Using r2SCAN+rVV10 as implemented in the unnamed plane-wave code, we computed the net spin moment per atom, band gap and lattice parameter a of 6 crystals of the CdI2 type. The table below summarizes these values. The mean atomic mass listed here is fixed by the formula and is therefore not an outcome of the calculations.

| crystal | mean atomic mass (u) | net moment per atom (μB) | band gap (eV) | a (Å) |
|---|---|---|---|---|
| FeBr2 | 71.9 | 1.33 | 0.00 | 3.70 |
| CoBr2 | 72.9 | 1.00 | 1.46 | 3.72 |
| CoCl2 | 43.3 | 1.00 | 1.50 | 3.53 |
| CoI2 | 104.2 | 1.00 | 0.94 | 4.01 |
| CrTe2 | 102.4 | 0.86 | 0.00 | 3.83 |
| VTe2 | 102.0 | 0.43 | 0.00 | 3.71 |

In general, the mean atomic mass is higher where the lattice parameter a is larger, although the trend is not strict. An exception is CoBr2: its lattice parameter a is larger than that of VTe2 (3.72 Å against 3.71 Å), yet its mean atomic mass is lower (72.9 u against 102.0 u). The largest lattice parameter a in the table belongs to CoI2 (4.01 Å), and the smallest belongs to CoCl2 (3.53 Å).